Crystals of space group Amm2: density and volume per atom

I run PET-OMAD-S calculations in UPET for 20 crystals of space group Amm2, and the table shows the resulting density and volume per atom. No calculation goes into the mean atomic mass. The formula fixes it.

```
crystal      density (g/cm³)  volume per atom (Å³)  mean atomic mass (u)
Al2Ga2As3P               4.2                  22.2                 56.14
Au2BrCl                 10.2                  20.8                127.32
In2Cu3Bi                 9.2                  18.9                104.88
Li5PS4Cl2                2.0                  18.1                 22.07
Al4P3N                   2.5                  17.5                 26.86
ScZrGa2Ge2               6.7                  17.4                 70.15
Y2Re4SiGeC2             11.2                  15.5                104.74
CuPS2                    4.3                  15.4                 39.66
PdPt5Ge3                15.9                  15.1                144.41
BaCaZr2O6                5.3                  14.3                 45.59
TaMoSi3Ge                8.4                  14.2                 72.30
TaVIn2O8                 5.7                  14.2                 49.13
Si2Ge3C3                 4.6                  14.1                 38.76
WMoTeO9                  5.4                  14.0                 45.95
TiMoSi4                  5.1                  13.8                 42.69
V2Ru3MoSi3               8.0                  13.4                 65.03
Ba3ZrTi2O9               6.2                  13.2                 49.53
Zr3HfO8                  7.3                  11.0                 48.35
Nb2CN                    8.1                  10.8                 52.96
TaNbCN                  11.6                  10.8                 74.97
```

Compare CuPS2 and PdPt5Ge3. Their volume per atom is nearly equal, 15.4 Å³ against 15.1 Å³, yet the density is 4.3 g/cm³ for the one and 15.9 g/cm³ for the other. In this table, the density does not follow the volume per atom in any clear way. Mean atomic mass divided by volume per atom gives the density. If the mass is in u and the volume in Å³, the factor 1.6605 turns it into g/cm³. The crystals that contain phosphorus (4 of them) have a mean volume per atom of 18.3 Å³, the others one of 14.5 Å³.